**Results for crystals that contain iridium: volume per atom, maximum zone-centre phonon frequency without LO shift and minimum optical phonon frequency**

The table lists the volume per atom, maximum zone-centre phonon frequency without LO shift and minimum optical phonon frequency of 10 crystals that contain iridium, calculated with PET-OMat-S in UPET. The mean atomic mass followed from the formula and was not part of the calculated results.

<table>
<tr><th>crystal</th><th>volume per atom (Å³)</th><th>mean atomic mass (u)</th><th>max. phonon at Γ, no LO shift (cm⁻¹)</th><th>min. optical phonon at Γ (cm⁻¹)</th></tr>
<tr><td>IrO2 (Pa-3)</td><td>9.991</td><td>75</td><td>666.0</td><td>185.0</td></tr>
<tr><td>IrWO4 (P-42_1m)</td><td>11.565</td><td>73</td><td>704.5</td><td>-204.5</td></tr>
<tr><td>Ni5Ir3 (Cmm2)</td><td>12.332</td><td>109</td><td>255.2</td><td>89.5</td></tr>
<tr><td>Mn2Ir7 (P-31m)</td><td>14.126</td><td>162</td><td>247.4</td><td>74.7</td></tr>
<tr><td>NiIr7 (C2/m)</td><td>14.148</td><td>176</td><td>207.1</td><td>86.5</td></tr>
<tr><td>NiPt2IrSi4 (Pm)</td><td>14.382</td><td>94</td><td>446.2</td><td>63.9</td></tr>
<tr><td>PdIr4 (C2/m)</td><td>14.646</td><td>175</td><td>200.3</td><td>110.9</td></tr>
<tr><td>RhIrWMo (Pmmm)</td><td>14.951</td><td>144</td><td>199.0</td><td>103.7</td></tr>
<tr><td>PtIrSiGe (P2_1/m)</td><td>15.693</td><td>122</td><td>396.9</td><td>66.2</td></tr>
<tr><td>ScZrIr4 (F-43m)</td><td>16.974</td><td>151</td><td>249.3</td><td>-62.4</td></tr>
</table>

The calculated maximum zone-centre phonon frequency without LO shift was highest for IrWO4 (704.5 cm⁻¹) and lowest for RhIrWMo (199.0 cm⁻¹). Maximum zone-centre phonon frequency without LO shift and mean atomic mass tended to move in opposite directions: where the maximum zone-centre phonon frequency without LO shift was higher, the mean atomic mass was mostly lower. One exception was Mn2Ir7: its maximum zone-centre phonon frequency without LO shift was higher than that of RhIrWMo (247.4 cm⁻¹ against 199.0 cm⁻¹), yet its mean atomic mass was higher (162 u against 144 u).

In the phonon table, negative frequencies were used to denote imaginary frequencies. An imaginary frequency indicated that the structure was not stable in the form that was calculated. The calculations did not settle whether every crystal listed can be made. Some are known only on paper.